Using ABINIT 10.8.3 with LDA, I obtained the minimum direct gaps of 6 crystals of space group P-43m, listed in the table below. The crystal structures had been relaxed with PBEsol before these calculations. The mean atomic mass in the table is not a result of the calculations but follows directly from the chemical formula.

```
crystal   minimum direct gap (eV)  mean atomic mass (u)
GaAl3As4                     1.13                 56.29
Al3InAs4                     1.16                 61.93
Na3AsS4                      2.62                 34.02
Na3NbS4                      2.96                 36.26
Na3TaS4                      3.28                 47.27
LiAlH4                       4.98                  6.33
```

The mean atomic mass and the minimum direct gap mostly move in opposite directions in this table: a higher mean atomic mass usually goes with a smaller minimum direct gap. This does not hold for Na3TaS4 and Na3AsS4. Although the mean atomic mass of Na3TaS4 is higher (47.27 u compared with 34.02 u), its minimum direct gap of 3.28 eV is larger than the 2.62 eV of Na3AsS4. Averaged over the 3 crystals that contain arsenic, the minimum direct gap is 1.64 eV. For the remaining crystals, the mean is 3.74 eV. LiAlH4 has the largest minimum direct gap in the table, at 4.98 eV, while the smallest minimum direct gap, 1.13 eV, belongs to GaAl3As4.